The table lists the volume per atom and density of 19 elemental crystals, calculated with PBE+D4 in the unnamed plane-wave code.

| crystal | structure | volume per atom (Å³) | density (g/cm³) |
|---|---|---|---|
| V | hcp | 13.6 | 6.24 |
| Rh | fcc | 13.6 | 12.57 |
| Si | fcc | 13.7 | 3.40 |
| Ir | fcc | 14.1 | 22.62 |
| Pt | fcc | 15.2 | 21.28 |
| W | bcc | 15.8 | 19.31 |
| Al | P-1 | 15.8 | 2.83 |
| Ge | Cmcm | 18.5 | 6.52 |
| Si | diamond | 19.9 | 2.34 |
| Li | bcc | 20.0 | 0.58 |
| Hf | C2/m | 22.2 | 13.35 |
| Ge | diamond | 23.1 | 5.22 |
| Sc | I4/mmm | 24.1 | 3.10 |
| Si | Im-3m | 24.8 | 1.88 |
| In | bcc | 26.3 | 7.24 |
| Sn | I4_1/amd | 27.2 | 7.25 |
| Sb | R-3m | 29.8 | 6.79 |
| Pb | fcc | 30.4 | 11.32 |
| Pb | diamond | 42.1 | 8.17 |

The values showed no evident connection between volume per atom and density. We took density as mean atomic mass over volume per atom, in u/Å³, and converted to g/cm³ with a factor of 1.6605. The volume per atom of Rh (13.6 Å³) was close to that of Si (fcc) (13.7 Å³), yet their density differed clearly, 12.57 g/cm³ against 3.40 g/cm³.